The table below lists the lattice parameter c, volume per atom, lattice parameter b and Young's modulus of 9 crystals of space group Pmc2_1. All values were calculated with PBE in VASP.

```
crystal,c (Å),volume per atom (Å³),b (Å),Young's modulus (GPa)
NiIrSi2,5.432,13.40,5.98,202.5
Al2PN,5.651,15.00,6.08,167.7
PdPtSi2,5.624,15.22,6.09,178.2
Pd2SiGe,5.765,15.82,6.28,126.5
Ga2PN,5.811,15.89,6.16,164.8
In2PN,6.345,20.76,6.74,96.2
Cu2ICl,6.697,23.95,6.97,35.4
Al2SbAs,6.936,26.73,7.30,82.1
GaAlSb2,7.226,30.10,7.58,71.9
```

Looking at the Young's modulus column, the largest value is 202.5 GPa for NiIrSi2 and the smallest is 35.4 GPa for Cu2ICl. The lattice parameter b and the Young's modulus tend to move in opposite directions here: a larger lattice parameter b usually comes with a lower Young's modulus.

The trend does not hold for PdPtSi2 and Al2PN. The lattice parameter b is 6.09 Å for PdPtSi2 and 6.08 Å for Al2PN, while the Young's modulus is 178.2 GPa and 167.7 GPa respectively, so the Young's modulus of PdPtSi2 is higher. For Al2PN 167.7 GPa, Ga2PN 164.8 GPa, In2PN 96.2 GPa, where one element moves down its group and the rest is unchanged, the Young's modulus decreases with each step. The mean Young's modulus is 169.1 GPa for the 3 crystals that contain silicon and 103.0 GPa for all others. With PBE, calculated volumes are usually a little larger than measured, and the densities correspondingly a little too low.